The table lists the maximum zone-centre phonon frequency without LO shift and minimum direct gap of 12 crystals that contain oxygen, which we calculate with PBEsol in Quantum ESPRESSO.

<table>
<tr><th>crystal</th><th>structure</th><th>max. phonon at Γ, no LO shift (cm⁻¹)</th><th>minimum direct gap (eV)</th></tr>
<tr><td>TiSiO4</td><td>Cmmm</td><td>850.7</td><td>1.076</td></tr>
<tr><td>AlInO3</td><td>Cc</td><td>797.3</td><td>2.451</td></tr>
<tr><td>Cu2WO4</td><td>spinel</td><td>773.3</td><td>0.748</td></tr>
<tr><td>BeO</td><td>zinc blende</td><td>725.8</td><td>7.462</td></tr>
<tr><td>Hf3SnO8</td><td>P-43m</td><td>710.3</td><td>3.982</td></tr>
<tr><td>CuRhO2</td><td>R-3m</td><td>691.3</td><td>0.998</td></tr>
<tr><td>AlGa3O6</td><td>R3</td><td>689.6</td><td>3.509</td></tr>
<tr><td>ScTaO4</td><td>P-4m2</td><td>683.8</td><td>2.951</td></tr>
<tr><td>TiGeO3</td><td>R-3</td><td>678.4</td><td>1.507</td></tr>
<tr><td>La2ZnNiO6</td><td>R-3</td><td>648.9</td><td>1.041</td></tr>
<tr><td>ScInO3</td><td>R3c</td><td>626.0</td><td>2.885</td></tr>
<tr><td>Bi4PClO4</td><td>C2/m</td><td>493.9</td><td>0.260</td></tr>
</table>

With 850.7 cm⁻¹, TiSiO4 tops the table in maximum zone-centre phonon frequency without LO shift, and Bi4PClO4 comes last with 493.9 cm⁻¹. No consistent trend links the minimum direct gap to the maximum zone-centre phonon frequency without LO shift among the crystals listed.